Here you find calculated lattice parameters a for 10 crystals of space group Im-3m that contain scandium. The method is PBE, and the program is VASP. The column with mean atomic mass is not a result of the calculations. It follows directly from the formula.

```
crystal  a (Å)  mean atomic mass (u)
ScF6     6.136                  22.7
ScSi6    6.641                  30.5
ScS4     5.930                  34.6
Sc4Zn    6.349                  49.0
Sc4Mo    6.363                  55.2
Sc4Te    6.625                  61.5
Sc3Ge5   6.724                  62.3
Sc4Ta    6.512                  72.2
ScIn4    6.766                 100.8
Cs3Sc    8.488                 110.9
```

The lattice parameter a is largest for Cs3Sc (8.488 Å) and smallest for ScS4 (5.930 Å). As a rule, a larger lattice parameter a comes with a higher mean atomic mass. There may be exceptions. Compare ScSi6 (lattice parameter a 6.641 Å, mean atomic mass 30.5 u) with Sc4Mo (lattice parameter a 6.363 Å, mean atomic mass 55.2 u). ScSi6 has the larger lattice parameter a, yet the lower mean atomic mass.